# Calculated minimum direct gaps of crystals of space group P4/mmm

Calculations with r2SCAN in GPAW gave the minimum direct gaps of 7 crystals of space group P4/mmm, which are collected in the table below. Relaxation of the crystal structures had been carried out beforehand with PBE. The mean atomic mass was determined from the chemical formula and not from the calculations.

| crystal | minimum direct gap (eV) | mean atomic mass (u) |
|---|---|---|
| NaTlI2 | 2.837 | 120.3 |
| Sr2BiH | 0.698 | 96.3 |
| BaHf2PbO6 | 3.908 | 79.8 |
| Ba2InAgO4 | 1.982 | 70.2 |
| Sr2InAgO4 | 2.130 | 57.7 |
| Ca2InAgO4 | 2.212 | 45.9 |
| LiGe2BiO6 | 2.181 | 45.7 |

Across these crystals, the minimum direct gap varied without any evident pattern with respect to the mean atomic mass.